### Results for films with (10-10) faces: ionisation energy, minimum direct gap and electron affinity

Below are 7 films with (10-10) faces with their ionisation energy, minimum direct gap and electron affinity. All values come from r2SCAN+D4 calculations run in VASP. The geometries used here were relaxed with r2SCAN in a separate step.

| crystal | crystal structure | film | ionisation energy (eV) | minimum direct gap (eV) | electron affinity (eV) |
|---|---|---|---|---|---|
| CsCdBr3(10-10) | P6_3/mmc | 19.8 Å | 6.08 | 3.66 | 2.4 |
| Al5GaN6(10-10) | P31m | 14.1 Å | 6.02 | 3.49 | 2.5 |
| SiC(10-10) | wurtzite | 13.3 Å, H-capped | 5.11 | 3.42 | 2.1 |
| CdSe(10-10) | wurtzite | 3.7 Å | 5.83 | 2.12 | 3.7 |
| BP(10-10) | wurtzite | 13.8 Å | 5.09 | 1.68 | 4.4 |
| CdTe(10-10) | wurtzite | 15.9 Å | 5.54 | 1.55 | 4.0 |
| HgS(10-10) | wurtzite | 10.8 Å | 5.75 | 0.71 | 5.0 |

The minimum direct gap and the electron affinity tend to move in opposite directions: where the minimum direct gap is larger, the electron affinity is usually smaller. Compare CsCdBr3(10-10) and SiC(10-10): the minimum direct gap of CsCdBr3(10-10) is larger (3.66 eV against 3.42 eV), while its electron affinity of 2.4 eV is larger than the 2.1 eV of SiC(10-10).